The table lists density of states near the Fermi level and work function for 6 films that contain palladium, calculated with vdW-DF in SIESTA 5.4.2. Before these calculations, all structures were relaxed with PBEsol.

| crystal | crystal structure | film | DOS within 0.2 eV of the Fermi level (states/eV per atom) | work function (eV) |
|---|---|---|---|---|
| PdSi(001) | Pmmn | 15.0 Å | 0.2 | 4.1 |
| CaPd2As2(100) | I4/mmm | 4.3 Å | 0.5 | 4.0 |
| Fe2PdPt(110) | Pmmm | 8.7 Å | 0.9 | 4.8 |
| Co2Pd(100) | Immm | 5.2 Å | 1.1 | 4.2 |
| Fe3Pd(111) | Cu3Au type | 4.2 Å | 1.2 | 4.6 |
| Ni2Pd(001) | C2/c | 10.5 Å | 1.6 | 5.0 |

There is a general tendency for a higher density of states near the Fermi level to go with a larger work function. The tendency does not hold for CaPd2As2(100) and PdSi(001). Although the density of states near the Fermi level of CaPd2As2(100) is higher (0.5 states/eV per atom compared with 0.2 states/eV per atom), its work function of 4.0 eV is smaller than the 4.1 eV of PdSi(001). Among these crystals, Ni2Pd(001) has the highest density of states near the Fermi level, 1.6 states/eV per atom, and PdSi(001) has the lowest, 0.2 states/eV per atom.